**Films with (100) faces and their ionisation energy, minimum direct gap and electron affinity**

The ionisation energy, minimum direct gap and electron affinity of 12 films with (100) faces were calculated with PBEsol in VASP 6.6.1, and the results are collected in the following table.

| crystal | crystal structure | film | ionisation energy (eV) | minimum direct gap (eV) | electron affinity (eV) |
|---|---|---|---|---|---|
| ZrSe2(100) | Pca2_1 | 13.3 Å | 4.099 | 0.96 | 3.3 |
| LaCuSeO(100) | P4/nmm | 4.0 Å | 4.032 | 1.13 | 2.9 |
| PbHBrO(100) | Pnma | 3.6 Å | 5.944 | 2.86 | 3.4 |
| Si3Ge(100) | Pmn2_1 | 7.8 Å, H-capped | 4.626 | 1.10 | 3.5 |
| SiO2(100) | rutile | 14.7 Å | 8.555 | 4.66 | 3.9 |
| CdHgS2(100) | Pmn2_1 | 4.2 Å | 5.899 | 1.90 | 4.0 |
| SiSn(100) | Pmm2 | 10.5 Å, H-capped | 4.472 | 0.90 | 3.6 |
| SiGe(100) | C2/c | 9.6 Å, H-capped | 4.604 | 1.01 | 3.6 |
| Al2GaAs3(100) | I-4m2 | 4.0 Å | 5.521 | 1.77 | 3.8 |
| NaBF4(100) | Cmcm | 3.4 Å | 9.165 | 7.62 | 1.5 |
| MgZn4S5(100) | I-4 | 17.1 Å | 6.042 | 1.61 | 4.4 |
| AlGa2In3P6(100) | C2 | 18.0 Å | 5.334 | 1.17 | 4.2 |

With 7.62 eV, NaBF4(100) has the largest minimum direct gap of all entries, whereas the minimum direct gap of SiSn(100), 0.90 eV, is the smallest. Ionisation energy and minimum direct gap are positively correlated in this set: crystals whose ionisation energy is higher mostly have a larger minimum direct gap. One exception concerns SiSn(100) and LaCuSeO(100). The ionisation energy is higher for SiSn(100) (4.472 eV) than for LaCuSeO(100) (4.032 eV), whereas the minimum direct gap is smaller for SiSn(100) (0.90 eV) than for LaCuSeO(100) (1.13 eV). Likewise, MgZn4S5(100) combines a higher ionisation energy than CdHgS2(100) (6.042 eV versus 5.899 eV) with a smaller minimum direct gap (1.61 eV versus 1.90 eV).